**Table of lattice parameter c and c-axis product of resistivity and mean free path for crystals of space group R3m**

Listed are 11 crystals of space group R3m with their lattice parameter c and c-axis product of resistivity and mean free path, as calculated in VASP with r2SCAN.

```
crystal,c (Å),c-axis product of resistivity and mean free path (×10⁻¹⁶ Ω m²)
TaWMoC2,22.14,14.499
TiWMoC2,22.12,8.481
In2SbN,21.43,49.158
Hf2PC,19.61,13.758
AlInSbN,19.57,65.081
VWPC,17.40,21.300
WGeC2,17.16,21.745
VWCS,17.07,11.497
Hf2CN,17.04,15.281
WSiC2,16.77,26.970
TiTaC,14.63,7.698
```

Of the crystals listed, AlInSbN had the largest c-axis product of resistivity and mean free path, 65.081 ×10⁻¹⁶ Ω m², and TiTaC the smallest c-axis product of resistivity and mean free path, 7.698 ×10⁻¹⁶ Ω m². Across these crystals, the c-axis product of resistivity and mean free path showed no clear dependence on the lattice parameter c. With a lattice parameter c of 19.61 Å, Hf2PC was close to AlInSbN at 19.57 Å. In c-axis product of resistivity and mean free path, however, the two stood apart, at 13.758 ×10⁻¹⁶ Ω m² and 65.081 ×10⁻¹⁶ Ω m².

Calculations of this kind do not show whether all of these crystals can be made, and some of them exist only on paper.